The table lists the calculated lattice parameter b, mean nearest-neighbour distance and band gap of 15 crystals of space group P2_1/m that contain sulfur, obtained at the r2SCAN level with the unnamed plane-wave code.

| crystal | b (Å) | mean nearest-neighbour distance (Å) | band gap (eV) |
|---|---|---|---|
| SrSO3 | 5.2723 | 1.7524 | 4.932 |
| BaSO3 | 5.4997 | 1.7864 | 4.837 |
| GeSO3 | 5.2421 | 1.6377 | 3.809 |
| PbSO3 | 5.3450 | 1.7434 | 3.744 |
| CdSO3 | 5.1718 | 1.6885 | 3.000 |
| In3BiS6 | 3.8886 | 2.5485 | 1.988 |
| ZrHfS4 | 3.8308 | 2.5662 | 1.383 |
| HfTiS4 | 3.7099 | 2.4834 | 0.953 |
| HfSnS4 | 3.7458 | 2.5394 | 0.558 |
| Ga6S7 | 3.6439 | 2.4076 | 0.497 |
| LiSbS2 | 5.4843 | 2.4982 | 0.491 |
| In6S7 | 3.9074 | 2.6055 | 0.462 |
| InBiS2 | 3.7636 | 2.6507 | 0.000 |
| HfVS4 | 3.6283 | 2.4649 | 0.000 |
| Th2P2SeS | 4.0350 | 2.8589 | 0.000 |

The mean band gap was 4.064 eV for the 5 crystals that contain oxygen and 0.633 eV for the remainder. The mean nearest-neighbour distance and the band gap tended to move in opposite directions in this table. A counterexample came from ZrHfS4 and HfVS4: with 2.5662 Å the mean nearest-neighbour distance of ZrHfS4 was larger than the 2.4649 Å of HfVS4, but its band gap of 1.383 eV was larger than 0.000 eV.